## Crystals of space group Cm: calculated shear modulus, effective hole mass and Poisson's ratio

Listed below are 6 crystals of space group Cm together with their shear modulus, effective hole mass and Poisson's ratio, as calculated with rev-vdW-DF2 using VASP.

```
crystal,shear modulus (GPa),hole mass (mₑ),Poisson's ratio
Be2Br3Cl,7,2.96,0.249
Ga3InS4,19,0.33,0.253
WSeS,37,0.81,0.217
B3AsN2,83,0.33,0.251
W3TeSe2S3,36,0.84,0.221
Al3InSe4,17,0.34,0.251
```

A crystal with a larger effective hole mass usually has a lower Poisson's ratio, with some exceptions. Be2Br3Cl and WSeS run against this tendency. Be2Br3Cl has the larger effective hole mass of the two (2.96 mₑ and 0.81 mₑ), while its Poisson's ratio is higher (0.249 and 0.217).